**Calculated maximum gap near the Fermi level and maximum shift of a host atom of point defects in crystals that contain aluminium**

Calculated maximum gap near the Fermi level and maximum shift of a host atom are given below for 18 point defects in crystals that contain aluminium. All values were obtained with PBE using the unnamed plane-wave code.

```
crystal      crystal structure                                               defect  max. gap near the Fermi level (eV)  max. shift of a host atom (Å)
AlGa4In3P8                  Pm            P vacancy (site 8 of 8), cell of 31 atoms                               0.305                           0.60
Al2Ga3SbAs4               Imm2           Ga vacancy (site 1 of 3), cell of 29 atoms                               0.332                           0.18
AlFe2BiO6                   R3                         Al vacancy, cell of 39 atoms                               0.359                           0.45
Y2Sc3AlN6                 C2/m           Sc vacancy (site 2 of 2), cell of 35 atoms                               0.684                           0.24
Al3As2P                   Imm2                          P vacancy, cell of 29 atoms                               0.773                           0.28
Al3InSb2P2                  Cm    In-on-Al antisite (site 1 of 3), cell of 32 atoms                               0.782                           0.14
Al4GaP5                   Imm2     P-on-Al antisite (site 2 of 2), cell of 30 atoms                               0.875                           0.05
Ga3AlN4                   C2/m                  Ga-on-Al antisite, cell of 32 atoms                               0.918                           0.05
AlCuSiSe4                  I-4                  Se-on-Si antisite, cell of 35 atoms                               0.929                           0.29
Al2In2AsP3                Amm2  Al vacancy (next to 2 As and 2 P), cell of 31 atoms                               0.970                           0.25
AlGa5N6                     Cm                    Al interstitial, cell of 25 atoms                               1.085                           1.90
Al5AsP4                    R3m           Al vacancy (site 3 of 5), cell of 69 atoms                               1.101                           0.04
Al3Ga2InN6                  P1           Ga vacancy (site 2 of 2), cell of 35 atoms                               1.540                           0.29
Al2Ga3InN6                  Cm    Al-on-Ga antisite (site 1 of 3), cell of 36 atoms                               1.760                           0.06
Sc2Al2InN5                  Cm           Al vacancy (6-fold site), cell of 29 atoms                               1.945                           0.57
TaAlN2O                     Cc                         Al vacancy, cell of 39 atoms                               2.533                           0.38
AlGaO3                     R32            O vacancy (site 2 of 2), cell of 39 atoms                               3.087                           0.34
Al2O3                     C2/m            O vacancy (site 2 of 3), cell of 29 atoms                               3.532                           0.15
```

Knowing the maximum shift of a host atom of a crystal in this set gives little indication of its maximum gap near the Fermi level. In terms of maximum shift of a host atom, the Al interstitial in AlGa5N6 comes top with 1.90 Å and the Al vacancy in Al5AsP4 bottom with 0.04 Å.